Listed below are 8 films that contain chlorine with their mean nearest-neighbour distance and surface energy. These are calculated values, obtained with PET-MAD-S 1.6 in UPET.

| crystal | crystal structure | film | mean nearest-neighbour distance (Å) | surface energy (J/m²) |
|---|---|---|---|---|
| CsCl(110) | rock salt | 12.2 Å | 3.40 | 0.231 |
| Rb2K3Cl5(010) | C2/m | 5.3 Å | 3.18 | 0.236 |
| InCl(100) | Cmcm | 8.6 Å | 2.82 | 0.172 |
| Ca2SbCl(11-20) | P3m1 | 4.6 Å | 2.80 | 0.450 |
| BaClF(100) | P4/nmm | 11.1 Å | 2.77 | 0.519 |
| Y2Cl3(010) | C2/m | 5.8 Å | 2.67 | 0.662 |
| ScCu2N2Cl(11-20) | P-6m2 | 6.3 Å | 2.01 | 0.710 |
| ZrBN2Cl(100) | I-4m2 | 5.9 Å | 1.74 | 0.749 |

Crystals with a higher surface energy tend, on the whole, to have a smaller mean nearest-neighbour distance. For CsCl(110) and InCl(100) the tendency is reversed. The surface energy is 0.231 J/m² for CsCl(110) and 0.172 J/m² for InCl(100), while the mean nearest-neighbour distance is 3.40 Å and 2.82 Å, so that the mean nearest-neighbour distance of CsCl(110) is larger despite its higher surface energy. At 3.40 Å, the mean nearest-neighbour distance of CsCl(110) is the largest in the table. That of ZrBN2Cl(100), at 1.74 Å, is the smallest.